For 9 point defects in crystals that contain magnesium, this entry gives maximum atomic spin moment and maximum gap near the Fermi level as obtained from PBEsol+D3 calculations in SIESTA 5.4.2. Relaxed structures served as input, obtained beforehand with r2SCAN.

```
crystal	crystal structure	defect	max. spin moment of an atom (μB)	max. gap near the Fermi level (eV)
Mg2SiO4	spinel	Mg vacancy, cell of 27 atoms	0.275	4.548
RbMgBO3	P6_3/mmc	Ge-doped, cell of 36 atoms	0.439	2.505
SrMg2N2	P4mm	Sr vacancy, cell of 29 atoms	0.388	1.026
Mg4Si2GeSnN8	P1	Ga-doped, cell of 32 atoms	0.225	2.568
Mg2InPN4	Pmn2_1	Hg-doped, cell of 64 atoms	0.311	1.631
MgZn2O3	Cm	Mg vacancy (site 1 of 2), cell of 35 atoms	0.323	1.635
MgSiP2O8	Amm2	P vacancy (site 2 of 2), cell of 23 atoms	0.785	3.225
MgSiO3	C2/c	Sb-doped, cell of 60 atoms	0.297	2.468
Mg2InSbN4	Pmn2_1	Au-doped, cell of 32 atoms	0.277	0.344
```

In this set the maximum atomic spin moment is largest for the P vacancy in MgSiP2O8 (0.785 μB) and smallest for Ga-doped Mg4Si2GeSnN8 (0.225 μB). Across these crystals, maximum atomic spin moments and maximum gaps near the Fermi level vary without evident connection. The Mg vacancy in Mg2SiO4 and Au-doped Mg2InSbN4 have nearly the same maximum atomic spin moment, 0.275 μB and 0.277 μB, but clearly different maximum gaps near the Fermi level, 4.548 eV and 0.344 eV.